We calculated the net spin moment per atom and density of states near the Fermi level of 17 single layers. The method was PBE, and the program was VASP.

| crystal | net moment per atom (μB) | DOS within 0.2 eV of the Fermi level (states/eV per atom) |
|---|---|---|
| ReW2SeS5 | 0.08 | 0.418 |
| VWSe2S2 | 0.01 | 0.346 |
| Fe2GePbI2 | 0.91 | 0.814 |
| VMoSe4 | 0.13 | 0.491 |
| VSbS4 | 0.05 | 0.446 |
| V3GeSe8 | 0.06 | 0.644 |
| TiCl3 | 0.25 | 0.778 |
| Mg3CuCl8 | 0.08 | 0.380 |
| VW2SeS5 | 0.06 | 0.356 |
| ReWMo2Te8 | 0.07 | 0.282 |
| CrNiBr6 | 0.26 | 0.787 |
| ZrHfVSe6 | 0.13 | 0.537 |
| Fe2SbPSe6 | 0.20 | 0.830 |
| VSn3S8 | 0.08 | 0.330 |
| IrRuCl6 | 0.12 | 0.900 |
| VAsI | 0.33 | 1.396 |
| ZnCuPCl | 0.12 | 0.947 |

Crystals with a larger net spin moment per atom tend to have a higher density of states near the Fermi level. The trend is not strict. VSn3S8 and VSbS4 run against this trend. VSn3S8 has the larger net spin moment per atom (0.08 μB against 0.05 μB). Yet its density of states near the Fermi level is lower, at 0.330 states/eV per atom against 0.446 states/eV per atom. TiCl3 and ZnCuPCl likewise depart from the tendency. Of the two, TiCl3 has the larger net spin moment per atom (0.25 μB against 0.12 μB). Its density of states near the Fermi level (0.778 states/eV per atom) is still lower than that of ZnCuPCl (0.947 states/eV per atom). Of the crystals listed, 4 contain tungsten. These have a mean density of states near the Fermi level of 0.350 states/eV per atom, compared with 0.714 states/eV per atom for the remainder. The density of states near the Fermi level of VAsI is the highest in this set, at 1.396 states/eV per atom. At the other end, ReWMo2Te8 has a density of states near the Fermi level of 0.282 states/eV per atom.